### Density, formation energy and mean nearest-neighbour distance of crystals of space group P6_3/mmc that contain magnesium

The following table gives density, formation energy and mean nearest-neighbour distance for 9 crystals of space group P6_3/mmc that contain magnesium, as calculated by VASP 6.6.1 at the r2SCAN level. Unlike the other columns, mean atomic mass does not come from the calculations but from the formula.

```json
[
  {"crystal": "Mg3Al", "density (g/cm³)": 2.025, "mean atomic mass (u)": 25.0, "formation energy (eV/atom)": 0.0116, "mean nearest-neighbour distance (Å)": 3.027},
  {"crystal": "MgCrN2", "density (g/cm³)": 5.056, "mean atomic mass (u)": 26.1, "formation energy (eV/atom)": -0.8262, "mean nearest-neighbour distance (Å)": 2.027},
  {"crystal": "CaMg2", "density (g/cm³)": 1.742, "mean atomic mass (u)": 29.6, "formation energy (eV/atom)": -0.1215, "mean nearest-neighbour distance (Å)": 3.253},
  {"crystal": "Mg2Sc", "density (g/cm³)": 2.187, "mean atomic mass (u)": 31.2, "formation energy (eV/atom)": 0.0268, "mean nearest-neighbour distance (Å)": 3.202},
  {"crystal": "MgMoN2", "density (g/cm³)": 6.379, "mean atomic mass (u)": 37.1, "formation energy (eV/atom)": -1.1178, "mean nearest-neighbour distance (Å)": 2.127},
  {"crystal": "MgZn2", "density (g/cm³)": 5.363, "mean atomic mass (u)": 51.7, "formation energy (eV/atom)": -0.1536, "mean nearest-neighbour distance (Å)": 2.691},
  {"crystal": "MgWN2", "density (g/cm³)": 10.102, "mean atomic mass (u)": 59.0, "formation energy (eV/atom)": -1.1081, "mean nearest-neighbour distance (Å)": 2.133},
  {"crystal": "YbMg2", "density (g/cm³)": 4.440, "mean atomic mass (u)": 73.9, "formation energy (eV/atom)": -0.1163, "mean nearest-neighbour distance (Å)": 3.225},
  {"crystal": "Mg2PtSn", "density (g/cm³)": 7.739, "mean atomic mass (u)": 90.6, "formation energy (eV/atom)": -0.6052, "mean nearest-neighbour distance (Å)": 2.709}
]
```

A higher formation energy mostly goes with a larger mean nearest-neighbour distance. The tendency does not hold for Mg3Al compared with CaMg2. Although Mg3Al has the higher formation energy (0.0116 eV/atom, against -0.1215 eV/atom for CaMg2), its mean nearest-neighbour distance of 3.027 Å is smaller than the 3.253 Å of CaMg2. In the series MgCrN2 2.027 Å, MgMoN2 2.127 Å, MgWN2 2.133 Å, one element is replaced by the next heavier member of its group, and mean nearest-neighbour distance rises at each step.